Calculated here with r2SCAN in VASP 6.6.1: band gap, ionisation energy and surface energy of 13 films with (010) faces, one row per crystal.

```
crystal            crystal structure    film  band gap (eV)  ionisation energy (eV)  surface energy (J/m²)
AlGa2As3(010)                   Imm2   6.0 Å            0.6                    5.50                   0.76
In5Sb2AsP2(010)                   Cm   6.5 Å            0.7                    5.09                   0.57
Al2InBi2As(010)                   Cm   8.9 Å            1.0                    4.68                   0.44
TlAgSe(010)                     Pnma   6.9 Å            1.1                    4.88                   0.29
Sc4InN5(010)                    Immm   4.5 Å            1.5                    3.95                   1.21
MgZnO2(010)                     C2/m   6.0 Å            1.5                    5.05                   2.01
Zn5HgTe6(010)                     Cm  19.5 Å            1.5                    5.28                   0.31
Cd2HgSeS2(010)                    Cm   8.3 Å            1.6                    6.02                   0.33
Cd2Hg3Te3Se2(010)                 Cm   4.6 Å            1.8                    5.50                   0.17
MgPbS2(010)                     Pmmn  11.4 Å            1.9                    4.74                   0.14
AlBN2(010)                        Cm   6.7 Å            2.5                    5.17                   2.23
CaCd2C3N6(010)                  C2/m  10.7 Å            2.9                    5.49                   0.54
LiBO2(010)                    P2_1/c   4.4 Å            6.1                    7.78                   1.09
```

For this set, surface energy shows no obvious dependence on band gap.